# Crystals that contain silicon and their bulk modulus, formation energy and Fermi velocity

Table entries give the bulk modulus, formation energy and Fermi velocity for 12 crystals that contain silicon. These values come from PBE calculations carried out in the unnamed code.

| crystal | structure | bulk modulus (GPa) | formation energy (eV/atom) | mean Fermi velocity (×10⁵ m/s) |
|---|---|---|---|---|
| SiSn | rock salt | 67.16 | 0.3508 | 12.74 |
| CoW2Si | F-43m | 243.16 | 0.1269 | 3.62 |
| MnSi2 | fluorite | 119.63 | -0.0712 | 4.69 |
| Co2Si | antifluorite | 185.82 | -0.1955 | 2.99 |
| NiSi | CsCl type | 174.71 | -0.2771 | 6.85 |
| VCoSi2 | Pmmm | 188.35 | -0.3334 | 2.10 |
| PtSi | wurtzite | 101.63 | -0.3974 | 9.19 |
| Ni2Si | antifluorite | 167.65 | -0.3987 | 4.29 |
| PtSi | zinc blende | 122.58 | -0.4044 | 9.46 |
| MnAlCoSi | F-43m | 206.90 | -0.4339 | 3.09 |
| CaZrSi2 | Amm2 | 87.23 | -0.5764 | 4.14 |
| Pd2Si | I4/mmm | 158.86 | -0.6206 | 7.10 |

Where the Fermi velocity is higher, the bulk modulus is mostly lower. Pd2Si and CaZrSi2 run against this tendency. Pd2Si has the higher Fermi velocity (7.10 ×10⁵ m/s against 4.14 ×10⁵ m/s), yet its bulk modulus is higher (158.86 GPa against 87.23 GPa).

The Fermi velocity ranges from 2.10 ×10⁵ m/s for VCoSi2 to 12.74 ×10⁵ m/s for SiSn. Among the 4 entries that contain cobalt, the mean Fermi velocity is 2.95 ×10⁵ m/s. Among the other entries, it is 7.31 ×10⁵ m/s.